We calculated the transverse speed of sound and maximum zone-centre phonon frequency without LO shift of 11 crystals of space group C2 with PET-OMat-S+D3(BJ), using UPET. The results are summarized in the table.

```
crystal     transverse speed of sound (km/s)  max. phonon at Γ, no LO shift (cm⁻¹)
Cu4SiCS6                               2.280                                 883.4
Zn6TeS5                                2.622                                 328.2
ZnIn4CdSe8                             1.749                                 219.1
Ga2In3P5                               2.854                                 365.4
Mg6TeS5                                2.558                                 355.2
TiWO5                                  3.451                                 911.6
Hg6TeS5                                1.300                                 268.6
In5As3N2                               2.276                                 485.8
TaNbP2                                 3.647                                 421.9
TaNbBi2                                1.793                                 221.0
Hf3Si3As8                              2.105                                 354.1
```

Crystals with a higher maximum zone-centre phonon frequency without LO shift tend to have a higher transverse speed of sound as well. For Cu4SiCS6 and Ga2In3P5, the relation is reversed. The maximum zone-centre phonon frequency without LO shift of Cu4SiCS6 is higher (883.4 cm⁻¹ against 365.4 cm⁻¹), but its transverse speed of sound is lower (2.280 km/s against 2.854 km/s). The same kind of exception appears for In5As3N2 and Zn6TeS5. Of the two, In5As3N2 has the higher maximum zone-centre phonon frequency without LO shift, 485.8 cm⁻¹ against 328.2 cm⁻¹, but its transverse speed of sound is lower: 2.276 km/s against 2.622 km/s for Zn6TeS5. The transverse speed of sound ranges from 1.300 km/s for Hg6TeS5 to 3.647 km/s for TaNbP2.